# Calculated mean nearest-neighbour distance and surface energy of films with (100) faces

This table summarises the mean nearest-neighbour distance and surface energy of 8 films with (100) faces. Each value comes from a PET-OMAD-S calculation run in UPET 0.3.1.

```
crystal,crystal structure,film,mean nearest-neighbour distance (Å),surface energy (J/m²)
CuBiTeO(100),P4/nmm,4.1 Å,2.265,0.4
NaYBi(100),I4/mmm,9.6 Å,3.120,0.6
Pb5SeS4(100),I4/mmm,8.3 Å,2.759,0.3
TaMo(100),Cmmm,11.3 Å,2.687,3.4
TaWMo(100),Fmm2,7.9 Å,2.634,3.7
Zn4CdTe5(100),I-4m2,6.6 Å,2.616,0.3
Al2GaAs3(100),Imm2,10.2 Å,2.440,0.7
TaTe4(100),P4/mcc,13.0 Å,2.869,0.1
```

NaYBi(100) tops the table for mean nearest-neighbour distance with 3.120 Å, while CuBiTeO(100) comes last with 2.265 Å. In this table, the mean nearest-neighbour distance and the surface energy show no clear relationship. Although the mean nearest-neighbour distance of TaWMo(100) (2.634 Å) is close to that of Zn4CdTe5(100) (2.616 Å), their surface energy differs markedly: 3.7 J/m² against 0.3 J/m².